**Crystals that contain arsenic: shear modulus and density**

For 9 crystals that contain arsenic, the table gives the shear modulus and density as calculated with r2SCAN in VASP.

```
crystal       structure  shear modulus (GPa)  density (g/cm³)
AlGaAsP      I2_12_12_1                51.03              3.9
GaInAs2             R3m                35.19              5.4
Mg3AsP             Pmm2                34.06              2.6
Al2In2SbAs3          Pm                33.49              4.8
BaAgAs         P6_3/mmc                32.53              6.4
Cd2Sn2AsP3           C2                30.25              5.0
In2CuAsSe2        I-4m2                24.53              5.6
Rb2KAsF6          Fm-3m                14.27              3.5
K2NiAs2            Cmcm                13.94              3.6
```

Looking at the density column, the highest value belongs to BaAgAs (6.4 g/cm³) and the lowest to Mg3AsP (2.6 g/cm³). Sorting by shear modulus does not bring the density into any recognisable order for this set.

For the 3 crystals that contain indium, the density averages 5.3 g/cm³. The other crystals average 4.2 g/cm³. Take Mg3AsP (shear modulus 34.06 GPa, density 2.6 g/cm³) and Al2In2SbAs3 (shear modulus 33.49 GPa, density 4.8 g/cm³): nearly the same shear modulus, but clearly different density. Some of the crystals here exist only on paper, and calculations such as these do not reveal which of them can be made.